The following table collects calculated effective electron mass and minimum direct gap for 10 crystals that contain caesium. We obtain them with GLLB-SC in GPAW 26.7.0. A relaxation with PBEsol precedes these calculations and supplies the structures. The formula alone fixes the mean atomic mass, so this column does not depend on the calculations.

```json
[
  {"crystal": "Cs2AgBiBr6", "structure": "Fm-3m", "electron mass (mₑ)": 0.292, "minimum direct gap (eV)": 3.4, "mean atomic mass (u)": 106.2},
  {"crystal": "CsF", "structure": "rock salt", "electron mass (mₑ)": 0.438, "minimum direct gap (eV)": 10.6, "mean atomic mass (u)": 76.0},
  {"crystal": "Cs3KIBrCl2", "structure": "P4/mmm", "electron mass (mₑ)": 0.441, "minimum direct gap (eV)": 7.8, "mean atomic mass (u)": 89.4},
  {"crystal": "CsCaH3", "structure": "cubic perovskite", "electron mass (mₑ)": 0.476, "minimum direct gap (eV)": 6.5, "mean atomic mass (u)": 35.2},
  {"crystal": "Cs2SiF6", "structure": "Fm-3m", "electron mass (mₑ)": 0.542, "minimum direct gap (eV)": 13.5, "mean atomic mass (u)": 45.3},
  {"crystal": "Cs2LiGaH4F2", "structure": "C2/m", "electron mass (mₑ)": 0.679, "minimum direct gap (eV)": 5.3, "mean atomic mass (u)": 38.5},
  {"crystal": "Cs2HgS2", "structure": "Pbam", "electron mass (mₑ)": 0.699, "minimum direct gap (eV)": 4.5, "mean atomic mass (u)": 106.1},
  {"crystal": "Cs2HgCl4", "structure": "P2_1", "electron mass (mₑ)": 0.941, "minimum direct gap (eV)": 5.3, "mean atomic mass (u)": 86.9},
  {"crystal": "Cs2NaYBr6", "structure": "Fm-3m", "electron mass (mₑ)": 1.151, "minimum direct gap (eV)": 7.3, "mean atomic mass (u)": 85.7},
  {"crystal": "CsO", "structure": "P6_3/mmc", "electron mass (mₑ)": 1.591, "minimum direct gap (eV)": 5.3, "mean atomic mass (u)": 74.5}
]
```

The data give no clear link between the effective electron mass and the mean atomic mass. The smallest effective electron mass belongs to Cs2AgBiBr6 (0.292 mₑ), the largest effective electron mass to CsO (1.591 mₑ).

Calculations of this kind do not show whether all of these crystals can be made, and some of them exist only on paper.